The following table holds work function, density of states near the Fermi level and mean nearest-neighbour distance of 16 films with (10-10) faces, as computed with PBE in the unnamed plane-wave code.

| crystal | crystal structure | film | work function (eV) | DOS within 0.2 eV of the Fermi level (states/eV per atom) | mean nearest-neighbour distance (Å) |
|---|---|---|---|---|---|
| ZrHf2Ta3N6(10-10) | P-62m | 9.2 Å | 4.068 | 0.5 | 2.1394 |
| AgPd5(10-10) | – | 14 Å, Ag at the surface | 4.736 | 1.9 | 2.7665 |
| ZrTa2N3(10-10) | P-62m | 18.3 Å | 4.755 | 0.4 | 2.1144 |
| HfOs2(10-10) | P6_3/mmc | 9.0 Å | 4.154 | 1.1 | 2.6407 |
| Sc2VN3(10-10) | – | 8 Å, Sc at the surface | 2.961 | 0.5 | 2.0429 |
| HfNbAlC(10-10) | P-3m1 | 8.3 Å | 3.970 | 0.6 | 2.3349 |
| AlW2N(10-10) | P6_3/mmc | 4.9 Å | 4.463 | 0.8 | 2.2384 |
| TiS(10-10) | – | 8 Å, S at the surface | 3.895 | 1.2 | 2.3981 |
| Ru(10-10) | hcp | 9.3 Å | 4.749 | 1.4 | 2.6212 |
| NbC(10-10) | NiAs type | 8.1 Å | 3.540 | 0.5 | 2.1841 |
| PtSb2(10-10) | P-3m1 | 6.9 Å | 4.486 | 0.7 | 2.6412 |
| TaNbC2(10-10) | – | 8 Å, C at the surface | 4.603 | 0.4 | 2.1938 |
| Zr2TiN3(10-10) | – | 8 Å, Ti at the surface | 3.122 | 0.4 | 2.2038 |
| AlNi(10-10) | R-3m | 8.7 Å | 4.392 | 0.6 | 2.4028 |
| ReB2(10-10) | P6_3/mmc | 10.1 Å | 4.752 | 0.3 | 1.9216 |
| TaNb2N3(10-10) | – | 8 Å, Ta at the surface | 3.968 | 0.5 | 2.1484 |

The mean nearest-neighbour distance and the density of states near the Fermi level tend to rise together here: a larger mean nearest-neighbour distance usually comes with a higher density of states near the Fermi level. TaNbC2(10-10) and Sc2VN3(10-10) do not fit the tendency. With the larger mean nearest-neighbour distance (2.1938 Å against 2.0429 Å), TaNbC2(10-10) still has the lower density of states near the Fermi level (0.4 states/eV per atom against 0.5 states/eV per atom).